## Calculated maximum atomic spin moment and density of crystals of space group P-4m2

My calculations with PBE in VASP gave the maximum atomic spin moment and density of the 15 crystals of space group P-4m2 shown in the table. Unlike the other columns, the mean atomic mass comes from the formula and not from the calculations.

\begin{tabular}{lrrr}
\hline
crystal & max. spin moment of an atom (μB) & density (g/cm³) & mean atomic mass (u) \\
\hline
Co3Pt3Mo2 & 0.84 & 14.4 & 119.2 \\
FeNi3CuPt3 & 3.01 & 14.0 & 110.1 \\
Mn3Fe3Pt2 & 3.30 & 11.0 & 90.3 \\
La2MnRuSi2 & 2.44 & 6.4 & 81.7 \\
Mn2Co3Pd3 & 3.75 & 9.4 & 75.7 \\
Mn3IrN & 2.73 & 10.7 & 74.2 \\
FeCo4Ni3 & 2.68 & 8.8 & 58.5 \\
MnFeCo2Ni4 & 3.19 & 8.6 & 57.9 \\
Mn3PdN & 3.19 & 7.8 & 57.0 \\
Na2MnZnAs2 & 3.75 & 4.3 & 52.7 \\
HfVO4 & 1.04 & 7.8 & 48.9 \\
Zr2HfMoO8 & 1.71 & 7.3 & 48.7 \\
Fe2PCl & 2.09 & 4.9 & 44.5 \\
Zn5CuO6 & 0.57 & 5.5 & 40.5 \\
Zr2TiNbO8 & 0.39 & 5.7 & 37.6 \\
\hline
\end{tabular}

At the top of the range for density is Co3Pt3Mo2 with 14.4 g/cm³, and at the bottom is Na2MnZnAs2 with 4.3 g/cm³. Crystals with a higher mean atomic mass mostly have a higher density as well, though this is a tendency and not a strict rule. I noticed at least one case that does not fit. With 81.7 u, the mean atomic mass of La2MnRuSi2 is higher than the 57.9 u of MnFeCo2Ni4, but the density of La2MnRuSi2 is lower, at 6.4 g/cm³ against 8.6 g/cm³. Although the atoms of La2MnRuSi2 are heavier, it is less dense than MnFeCo2Ni4 because they take up more room, 21.17 Å³ per atom against 11.24 Å³. Since density is the mean atomic mass over the volume per atom, this fully explains the difference. If I only take the 3 crystals that contain platinum, the mean density is 13.1 g/cm³. The other crystals give a mean of 7.3 g/cm³.